**Computed volume per atom, formation energy and density for crystals that contain tungsten**

For 11 crystals that contain tungsten, the table gives the volume per atom, formation energy and density as calculated with vdW-DF-cx in SIESTA.

| crystal | volume per atom (Å³) | formation energy (eV/atom) | density (g/cm³) |
|---|---|---|---|
| WSnO5 (I4mm) | 18.95 | -1.72 | 4.79 |
| HfW3S8 (P-6m2) | 18.52 | -1.11 | 7.37 |
| NbWS4 (P-3m1) | 18.21 | -1.26 | 6.15 |
| WS2 (Pa-3) | 16.96 | -0.39 | 8.09 |
| NbW (Cmmm) | 16.57 | -0.06 | 13.86 |
| AgW3 (Fm-3m) | 16.15 | 0.68 | 16.95 |
| TaRhWMo (F-43m) | 15.70 | -0.04 | 14.90 |
| LaAgW2O8 (C2/m) | 13.76 | -2.43 | 7.46 |
| Ta2Co9W (R3m) | 11.52 | -0.25 | 12.93 |
| Li2WSnO6 (R3) | 10.70 | -2.15 | 6.40 |
| Li2TiWO6 (R3) | 10.14 | -2.69 | 5.59 |

Across the table, the volume per atom does not follow the formation energy in any clear way. With 18.95 Å³, WSnO5 tops the table in volume per atom, and Li2TiWO6 comes last with 10.14 Å³.